## Crystals of space group I-42m that contain oxygen, computed minimum direct gaps

Calculated values of minimum direct gaps for 6 crystals of space group I-42m that contain oxygen follow. Method: revTPSS. Program: VASP. Before these calculations, each structure was relaxed with PBEsol. Mean atomic mass: from the formula, not computed.

```json
[
  {"crystal": "CaHfAl2O6", "minimum direct gap (eV)": 3.2, "mean atomic mass (u)": 37},
  {"crystal": "HfAl2PbO6", "minimum direct gap (eV)": 3.3, "mean atomic mass (u)": 54},
  {"crystal": "LaYAl2O6", "minimum direct gap (eV)": 3.7, "mean atomic mass (u)": 38},
  {"crystal": "Hf3TiO8", "minimum direct gap (eV)": 3.7, "mean atomic mass (u)": 59},
  {"crystal": "Hf3SnO8", "minimum direct gap (eV)": 3.9, "mean atomic mass (u)": 65},
  {"crystal": "ZrHf3O8", "minimum direct gap (eV)": 4.5, "mean atomic mass (u)": 63}
]
```

CaHfAl2O6 sits at the bottom in minimum direct gap with 3.2 eV. ZrHf3O8 sits at the top with 4.5 eV. Where the minimum direct gap is larger, the mean atomic mass is usually higher too. One case against the trend: for LaYAl2O6 the minimum direct gap is 3.7 eV and the mean atomic mass is 38 u, for HfAl2PbO6 the minimum direct gap is 3.3 eV and the mean atomic mass is 54 u. The larger minimum direct gap here comes with the lower mean atomic mass. The 3 crystals that contain aluminium have a mean minimum direct gap of 3.4 eV, the others one of 4.0 eV.